# The mean nearest-neighbour distance and density of crystals of space group C2/c

The table lists 15 crystals of space group C2/c. For each one it gives the mean nearest-neighbour distance and density. All values were calculated with MACE-MPA-0 in MACE.

```
crystal    mean nearest-neighbour distance (Å)  density (g/cm³)
ZnH2SeO5                                1.4936              3.6
Li2CO3                                  1.5041              2.0
MgP2O6                                  1.5819              2.9
ZnP2O6                                  1.5853              3.4
Ga2Ge2O7                                1.7760              4.8
NaLiC2                                  1.8071              1.5
MgVF5                                   1.9567              3.1
Li2TaNbO6                               1.9999              5.0
BaCuAgO2                                2.0582              6.2
Zr3HfO8                                 2.0727              6.9
HfTi2N3                                 2.1538              8.4
Zr2NbN3                                 2.2568              7.4
Al2Ni                                   2.5868              4.7
TiSiGe                                  2.6069              5.5
AuPt3                                   2.7937             20.1
```

At the top for mean nearest-neighbour distance stands AuPt3, with 2.7937 Å. At the bottom stands ZnH2SeO5, with 1.4936 Å. There is a clear trend. A larger mean nearest-neighbour distance tends to come with a higher density. A few crystals may break it. NaLiC2 and ZnH2SeO5 go against the trend. The mean nearest-neighbour distance is 1.8071 Å for NaLiC2 and 1.4936 Å for ZnH2SeO5. But the density is 1.5 g/cm³ for NaLiC2 and 3.6 g/cm³ for ZnH2SeO5, so it is lower for NaLiC2.